Calculated values: lattice parameter a and density of crystals of space group P-43m that contain germanium

For 10 crystals of space group P-43m that contain germanium I calculated lattice parameter a and density with SevenNet-l3i5. The runs were done in SevenNet 0.13.0, and the results are in the table. The average atomic mass column is taken from the chemical formula, not computed.

\begin{tabular}{lrrr}
\hline
crystal & a (Å) & mean atomic mass (u) & density (g/cm³) \\
\hline
Hf3GeO8 & 5.07 & 61 & 9.393 \\
Si7Ge & 5.50 & 34 & 2.687 \\
V4Co4SiGe3 & 5.52 & 57 & 6.785 \\
Si3Ge5 & 5.63 & 56 & 4.156 \\
SiGe7 & 5.71 & 67 & 4.783 \\
Mn8Ru4Si3Ge & 5.82 & 63 & 8.412 \\
Ge7Sn & 5.85 & 78 & 5.199 \\
Mn8Ru4SiGe3 & 5.88 & 68 & 8.907 \\
Ca4Mg3Ge4Pb & 6.84 & 61 & 3.794 \\
Ca4MgGe4Pb3 & 6.99 & 91 & 5.323 \\
\hline
\end{tabular}

Lattice parameter a ranges from 5.07 Å for Hf3GeO8 to 6.99 Å for Ca4MgGe4Pb3. Mean atomic mass tends to follow lattice parameter a: the entries with a larger lattice parameter a mostly show a higher mean atomic mass. Si3Ge5 goes against this: its lattice parameter a is larger than that of Hf3GeO8 (5.63 Å against 5.07 Å), yet its mean atomic mass is lower (56 u against 61 u). The lattice parameter a of Si7Ge (5.50 Å) is close to that of V4Co4SiGe3 (5.52 Å). Their mean atomic mass values, 34 u and 57 u, are not.